The table below lists the volume per atom, elastic constant C44, elastic constant C33 and Poisson's ratio of 13 crystals of space group P4/mmm that contain tin, calculated with PET-OMat-S in UPET.

\begin{tabular}{lrrrr}
\hline
crystal & volume per atom (Å³) & C44 (GPa) & C33 (GPa) & Poisson's ratio \\
\hline
CsSnI2Cl & 44.942 & 5.4 & 42.8 & 0.303 \\
In2AgSn & 24.846 & 6.9 & 72.9 & 0.415 \\
SnPbTe2 & 34.282 & 9.9 & 98.6 & 0.283 \\
Ca2SnPCl3 & 27.338 & 10.6 & 91.2 & 0.306 \\
NaLaSn2S6 & 25.274 & 14.6 & 98.6 & 0.358 \\
CaCdSn2 & 26.302 & 14.9 & 59.6 & 0.294 \\
PbSnS2 & 26.066 & 15.0 & 130.2 & 0.296 \\
KLaSn2S6 & 25.488 & 17.1 & 102.8 & 0.330 \\
CoCuSn4 & 21.233 & 19.4 & 101.3 & 0.333 \\
CaSn2Pb & 28.278 & 19.8 & 64.7 & 0.303 \\
YSn2Pb & 27.328 & 20.6 & 78.2 & 0.356 \\
InPd2Sn & 18.561 & 22.4 & 116.0 & 0.415 \\
Co2AuSn & 14.686 & 88.4 & 176.1 & 0.312 \\
\hline
\end{tabular}

In most cases, the crystals with the larger volume per atom showed the lower Poisson's ratio. Against the tendency, NaLaSn2S6 shows a larger volume per atom than Co2AuSn (25.274 Å³ vs. 14.686 Å³), while its Poisson's ratio is higher (0.358 vs. 0.312). Of the entries, 3 contain calcium. Their mean Poisson's ratio was 0.301, against 0.340 for the others.